This table covers 11 sheets that contain selenium. For each, it gives the electron affinity, ionisation energy and band gap, calculated with LDA in CP2K 2026.2. The structures come from an earlier relaxation with r2SCAN+D3(BJ).

```
crystal,form,electron affinity (eV),ionisation energy (eV),band gap (eV)
GaSe,single layer,4.0,5.9,1.894
AlIn3Se4,single layer,3.9,5.5,1.546
AgBiP2Se6,2 layers,4.3,5.5,1.212
ScSiSe3,4 layers,5.1,6.3,1.155
Mo5Te2Se8,2 layers,4.0,5.1,1.137
MoSeS,3 layers,4.2,5.2,1.041
InSe,3 layers,5.0,5.6,0.664
Sb6Te7Se2,single layer,4.7,5.3,0.640
ZrSeS,2 layers,5.6,6.1,0.473
Bi2Sb2Te5Se,3 layers,4.8,5.2,0.323
ZrSn3Se8,2 layers,6.0,6.2,0.195
```

The largest electron affinity in the table belongs to ZrSn3Se8 (6.0 eV). The smallest electron affinity belongs to AlIn3Se4 (3.9 eV). In most cases, a larger electron affinity goes with a smaller band gap. ScSiSe3 and Sb6Te7Se2 go against this trend. The electron affinity of ScSiSe3 is larger (5.1 eV against 4.7 eV). Yet its band gap is larger: 1.155 eV against 0.640 eV.